Worked example: band gaps of crystals of space group Cmcm that contain oxygen

Using Quantum ESPRESSO with PBE, band gaps were computed for 14 crystals of space group Cmcm that contain oxygen, and these values make up the table below. All geometries come from an earlier relaxation with PBEsol. Unlike the other columns, the mean atomic mass comes from the chemical formula, not from the calculations.

\begin{tabular}{lrr}
\hline
crystal & band gap (eV) & mean atomic mass (u) \\
\hline
CrCoO4 & 0.0 & 29.2 \\
BaCoSeO & 0.0 & 72.8 \\
MgBi2O5 & 0.0 & 65.3 \\
MgSb2O5 & 0.0 & 43.5 \\
NbCuO3 & 0.2 & 40.9 \\
CuAgO & 0.8 & 62.5 \\
ZnSn2O5 & 1.0 & 47.8 \\
Ag2SiO3 & 1.0 & 48.6 \\
SrLi2TaNbO7 & 1.9 & 40.6 \\
PbBiClO2 & 2.0 & 96.7 \\
MgCrO4 & 2.4 & 23.4 \\
CdSO4 & 3.1 & 34.7 \\
Y3TaO7 & 3.6 & 50.9 \\
LiTaO3 & 3.8 & 47.2 \\
\hline
\end{tabular}

Within this table, band gap and mean atomic mass show no clear relation. Splitting the table helps. For the 3 crystals that contain tantalum, the mean band gap is 3.1 eV, and for the remaining ones it is 1.0 eV.